Germanium interstitials: gap between filled and empty levels and defect formation energy

Calculations with PBEsol in the unnamed code gave the gap between filled and empty levels and defect formation energy of 8 germanium interstitials, which are collected in this table.

| crystal | crystal structure | defect | gap between filled and empty levels (eV) | defect formation energy (eV) |
|---|---|---|---|---|
| Mg2TiGeO6 | R3 | Ge interstitial, cell of 41 atoms | 1.53 | 5.08 |
| Al2Ga2GeO8 | C2/m | Ge interstitial, cell of 27 atoms | 1.00 | 4.50 |
| Si2GeN4 | P1 | Ge interstitial, cell of 29 atoms | 0.95 | 4.28 |
| MgGeN2 | Pna2_1 | Ge interstitial, cell of 33 atoms | 0.67 | 6.75 |
| Ge2TeS | Pm | Ge interstitial, cell of 33 atoms | 0.00 | 0.90 |
| Ge | P6_3/mmc | Ge interstitial, cell of 49 atoms | 0.00 | 2.77 |
| BeCu2GeTe4 | I-4 | Ge interstitial, cell of 41 atoms | 0.00 | 1.45 |
| Si2Ge | P-3m1 | Ge interstitial, −1.2% biaxial strain in the (0001) plane, cell of 55 atoms | 0.00 | 3.41 |

Where the gap between filled and empty levels was larger, the defect formation energy was usually higher too. The Ge interstitial in Al2Ga2GeO8 and the Ge interstitial in MgGeN2 went against this. With a gap between filled and empty levels of 1.00 eV, the Ge interstitial in Al2Ga2GeO8 exceeded the Ge interstitial in MgGeN2, at 0.67 eV, yet the defect formation energy of the Ge interstitial in Al2Ga2GeO8 was 4.50 eV and thus lower than the 6.75 eV of the Ge interstitial in MgGeN2.